Calculated mean nearest-neighbour distance and energy above the bulk of sheets that contain selenium

This table contains 10 sheets that contain selenium and their mean nearest-neighbour distance and energy above the bulk, each calculated with LDA in GPAW 26.7.0.

```
crystal,form,mean nearest-neighbour distance (Å),energy above the bulk (J/m²)
HfTeSe,2 layers,2.70,0.2
WSe2,5 layers,2.51,0.2
YGaSe3,single layer,2.50,0.3
Al2SeS,4 layers,2.36,0.1
GaInSeS,single layer,2.47,0.2
TaSe2,single layer,2.56,0.2
HfSe2,4 layers,2.63,0.3
Bi2TeSe2,3 layers,2.91,0.3
Ni2TeSe,2 layers,2.36,0.6
ZnSnSe2,single layer,2.52,0.2
```

No consistent relation between the energy above the bulk and the mean nearest-neighbour distance is apparent here.